We report calculated densities of states near the Fermi level for 7 crystals of four elements. Calculations used LDA in SIESTA 5.4.2. All structures had been relaxed with r2SCAN prior to these calculations. The mean atomic masses listed are formula-based values, not calculation results.

```
crystal      structure  DOS within 0.2 eV of the Fermi level (states/eV per atom)  mean atomic mass (u)
GaNiIrBi        Pmn2_1                                                        0.5                132.40
ZrHf3C3N          Pmmm                                                        0.2                 84.59
TaNbCo3Cu3       P-6m2                                                        0.8                 80.16
TiTa2Si3Ge3         C2                                                        0.3                 79.10
Zr3HfCN3          P3m1                                                        0.3                 63.27
TiNbAl2Ru         I4mm                                                        0.7                 59.16
ZrTiVSi6            P2                                                        0.4                 39.84
```

The data give no consistent trend linking density of states near the Fermi level to mean atomic mass. Mean atomic mass is almost the same for TaNbCo3Cu3 and TiTa2Si3Ge3 (80.16 u, 79.10 u), whereas their density of states near the Fermi level values are 0.8 states/eV per atom and 0.3 states/eV per atom. The density of states near the Fermi level ranges from 0.2 states/eV per atom for ZrHf3C3N to 0.8 states/eV per atom for TaNbCo3Cu3. Crystals that contain zirconium (3 in total) show a mean density of states near the Fermi level of 0.3 states/eV per atom, compared with 0.6 states/eV per atom for the others.